The table lists the Debye temperature, formation energy and Young's modulus of 8 crystals of space group C2 that contain nitrogen. All values come from calculations with PET-OMAD-S in UPET.

```json
[
  {"crystal": "Sc6AlGaN8", "elastic Debye temperature (K)": 823, "formation energy (eV/atom)": -1.714, "Young's modulus (GPa)": 345.2},
  {"crystal": "TaNb3N4", "elastic Debye temperature (K)": 652, "formation energy (eV/atom)": -1.294, "Young's modulus (GPa)": 469.9},
  {"crystal": "Ta3NbN4", "elastic Debye temperature (K)": 571, "formation energy (eV/atom)": -1.294, "Young's modulus (GPa)": 484.4},
  {"crystal": "Al2Ga4AsP2N3", "elastic Debye temperature (K)": 486, "formation energy (eV/atom)": -0.482, "Young's modulus (GPa)": 156.6},
  {"crystal": "Ta3Nb3P4N2", "elastic Debye temperature (K)": 468, "formation energy (eV/atom)": -0.900, "Young's modulus (GPa)": 285.5},
  {"crystal": "Ge3Sn3N8", "elastic Debye temperature (K)": 397, "formation energy (eV/atom)": 0.053, "Young's modulus (GPa)": 124.2},
  {"crystal": "Na3LiH8N4", "elastic Debye temperature (K)": 307, "formation energy (eV/atom)": -0.439, "Young's modulus (GPa)": 14.9},
  {"crystal": "Ta2Zn3CdN6", "elastic Debye temperature (K)": 251, "formation energy (eV/atom)": -0.435, "Young's modulus (GPa)": 70.4}
]
```

The table places Ta3NbN4 at the top in Young's modulus with 484.4 GPa and Na3LiH8N4 at the bottom with 14.9 GPa. The table shows a tendency for the Debye temperature to be higher when the Young's modulus is higher. Compared with Sc6AlGaN8, Ta3NbN4 has a higher Young's modulus (484.4 GPa against 345.2 GPa) and still a Debye temperature that is lower (571 K against 823 K). Among the crystals that contain niobium, 3 in number, the Young's modulus averages 413.3 GPa. Among the rest it averages 142.3 GPa.